Using rev-vdW-DF2 in VASP, we computed the effective electron mass, density and minimum direct gap of 6 crystals that contain molybdenum. The table summarizes these results.

| crystal | electron mass (mₑ) | density (g/cm³) | minimum direct gap (eV) |
|---|---|---|---|
| WMoTe3S (Imm2) | 0.59 | 8.14 | 0.4 |
| W2Mo2Te7S (Cm) | 0.58 | 8.37 | 0.8 |
| MoBr6 (Im-3m) | 1.40 | 3.37 | 0.8 |
| Mo4Se7S (Cm) | 0.60 | 6.65 | 1.3 |
| MoTeSe (R3m) | 0.54 | 7.33 | 1.3 |
| TaReMo2S8 (Pmm2) | 0.65 | 6.33 | 1.4 |

W2Mo2Te7S has the highest density in the table, at 8.37 g/cm³. MoBr6 has the lowest, at 3.37 g/cm³. In most cases, the crystals with a larger effective electron mass have a lower density. The trend does not hold for WMoTe3S and MoTeSe. WMoTe3S has an effective electron mass of 0.59 mₑ, which is larger than the 0.54 mₑ of MoTeSe. Its density of 8.14 g/cm³ is still higher than the 7.33 g/cm³ of MoTeSe. For the 3 crystals that contain tellurium, the density averages 7.95 g/cm³. For the others, it averages 5.45 g/cm³.